### Mean nearest-neighbour distance and surface energy for a set of films that contain magnesium

All values in the table below are results of calculations with PET-OMAD-S in UPET. They give the mean nearest-neighbour distance and surface energy of 9 films that contain magnesium.

| crystal | crystal structure | film | mean nearest-neighbour distance (Å) | surface energy (J/m²) |
|---|---|---|---|---|
| MgZnO2(11-20) | R3m | 6.5 Å | 1.9025 | 1.23 |
| MgSnN2(11-20) | P-6m2 | 3.7 Å | 2.0874 | 1.13 |
| MgS(001) | rock salt | 15.7 Å | 2.5570 | 0.45 |
| MgTe(110) | rock salt | 4.2 Å | 2.7227 | 0.37 |
| Mg2Pt(101) | I4/mcm | 10.5 Å | 2.6387 | 1.14 |
| Mg3Cd(10-11) | P6_3/mmc | 14.9 Å | 3.0264 | 0.79 |
| Mg3PN(100) | Pnma | 8.9 Å | 2.1601 | 1.12 |
| MgZn3O4(11-20) | P3m1 | 4.9 Å | 1.8984 | 1.19 |
| MgGa2SiN4(100) | I-42m | 11.4 Å | 1.8266 | 3.20 |

With respect to the mean nearest-neighbour distance, the extremes are Mg3Cd(10-11) at 3.0264 Å and MgGa2SiN4(100) at 1.8266 Å. Crystals with a larger mean nearest-neighbour distance tend to have a lower surface energy. The tendency does not hold for Mg2Pt(101) and Mg3PN(100). With a mean nearest-neighbour distance of 2.6387 Å, Mg2Pt(101) exceeds Mg3PN(100) (2.1601 Å), but the surface energy of Mg2Pt(101), 1.14 J/m², is higher than that of Mg3PN(100), 1.12 J/m².